We consider 7 films that contain hafnium. Their electron affinity, band gap and ionisation energy, given in the table, are results of WC calculations carried out in SIESTA. The structures on which these results rest had been relaxed with PBE beforehand.

```
crystal	crystal structure	film	electron affinity (eV)	band gap (eV)	ionisation energy (eV)
HfSiC2(11-20)	R3m	8.3 Å	2.9	0.68	3.556
HfTiNi2Sn2(110)	Pmn2_1	3.8 Å	4.0	0.16	4.151
HfReTe2S2(110)	Imm2	10.5 Å	4.4	0.21	4.590
HfO2(100)	P4_2/nmc	5.4 Å	2.0	2.62	4.636
HfSnS4(110)	I4_1/a	4.4 Å	4.6	1.20	5.809
ZrHfO4(100)	P2_1	15.3 Å	3.7	3.39	7.095
HfTiO4(010)	P2_1/m	3.6 Å	4.1	3.71	7.794
```

A general tendency may be observed here: the higher the ionisation energy, the larger, as a rule, the band gap. Consider, as a counterexample, HfTiNi2Sn2(110) and HfSiC2(11-20). The ionisation energy is 4.151 eV for HfTiNi2Sn2(110) and 3.556 eV for HfSiC2(11-20), whereas the band gap is 0.16 eV and 0.68 eV, so the band gap of HfTiNi2Sn2(110) is smaller despite its higher ionisation energy. For the 3 crystals that contain oxygen, the mean ionisation energy amounts to 6.508 eV, compared with 4.527 eV for the remainder of the table. The ionisation energy ranges from 3.556 eV for HfSiC2(11-20) to 7.794 eV for HfTiO4(010).